Calculated Debye temperature, elastic constant C33 and elastic constant C11 for crystals that contain tin

The numbers below are calculated, not measured: Debye temperature, elastic constant C33 and elastic constant C11 for 11 crystals that contain tin, obtained with MACE-MPA-0 in MACE.

```
crystal    structure  elastic Debye temperature (K)  C33 (GPa)  C11 (GPa)
CaSn2PbO6     P4/mmm                            469     275.51      274.9
In3Pd8Sn       P-6m2                            198     198.02      178.8
Ge2SnC           R3m                            295     158.82      141.4
Sn2SeO3         R-3m                            321     151.83      120.1
CdSnS3           R-3                            210      88.60      105.6
Si2Ge5Sn3        R3m                            257     105.18      104.6
MgSnTeS       P4/mmm                            247      79.57       89.9
Cu2ZnSnS4      I-42m                            292      82.84       85.8
CdSnAsP          R3m                            194      67.68       83.2
InNiSn2        P-6m2                            181      64.95       81.7
ZrSn3S8         R-3m                            270      76.38       72.9
```

There is a general tendency for the elastic constant C33 to be higher when the elastic constant C11 is higher, but it is a tendency, not a strict rule. CdSnS3 and Si2Ge5Sn3 go against the trend. The elastic constant C11 is higher for CdSnS3 (105.6 GPa versus 104.6 GPa), but the elastic constant C33 of CdSnS3 (88.60 GPa) is lower than that of Si2Ge5Sn3 (105.18 GPa).

Averaged over the 4 crystals that contain sulfur, the elastic constant C33 comes to 81.85 GPa, compared with 146.00 GPa for the remaining ones. In this set, CaSn2PbO6 has the highest elastic constant C33, 275.51 GPa, and InNiSn2 the lowest, 64.95 GPa.